Calculated net spin moment per atom, Fermi velocity, volume per atom and formation energy of 6 crystals that contain cobalt are collected in the table. All values were obtained with PBEsol in VASP 6.6.1.

| crystal | net moment per atom (μB) | mean Fermi velocity (×10⁵ m/s) | volume per atom (Å³) | formation energy (eV/atom) |
|---|---|---|---|---|
| CoSi (Pmmn) | 0.185 | 2.62 | 10.883 | -0.53 |
| CdCoS2 (R3m) | 0.452 | 3.07 | 19.473 | -0.29 |
| BeFeCo2 (P4/mmm) | 1.077 | 2.67 | 9.761 | -0.13 |
| FeCo2 (P-3m1) | 1.878 | 2.90 | 10.660 | 0.05 |
| CoNiCu (P3m1) | 0.701 | 3.01 | 10.681 | 0.06 |
| Co2Cu (P4/mmm) | 1.169 | 2.58 | 13.023 | 0.83 |

Where the formation energy is higher, the net spin moment per atom is usually larger too. The trend does not hold for CoNiCu and BeFeCo2. Although the formation energy of CoNiCu is higher (0.06 eV/atom compared with -0.13 eV/atom), its net spin moment per atom is smaller, at 0.701 μB against 1.077 μB. The highest formation energy in the set belongs to Co2Cu, at 0.83 eV/atom, while CoSi has the lowest formation energy, at -0.53 eV/atom.